The band gap and formation energy of crystals that contain magnesium

For 9 crystals that contain magnesium, the band gap and formation energy were calculated with PBEsol, using Quantum ESPRESSO, and are collected in the table below.

```
crystal,structure,band gap (eV),formation energy (eV/atom)
MgWN2,P6_3/mmc,1.04,-1.0740
Mg3VN3,Cmcm,0.51,-0.9175
Na2MgCl4,Pbam,4.93,-1.8856
MgCd2HgO4,R3m,0.00,-1.1778
MgPb,Pmma,0.00,-0.0821
Na2Mg2SbAs,Pmma,1.00,-0.5628
MgAl2Ga2CdO8,Imm2,2.79,-2.3572
LiMg4B3N6,Im-3m,1.27,-0.8217
Mg4AsCl5,P-62m,2.48,-1.4714
```

As a tendency, a larger band gap goes with a lower formation energy. A few crystals may depart from it. Not every pair follows the tendency. LiMg4B3N6 has the larger band gap (1.27 eV, compared with 0.00 eV for MgCd2HgO4), yet its formation energy is higher (−0.8217 eV/atom, compared with −1.1778 eV/atom). Whether every crystal here can be made is not something these calculations answer, and some exist only on paper.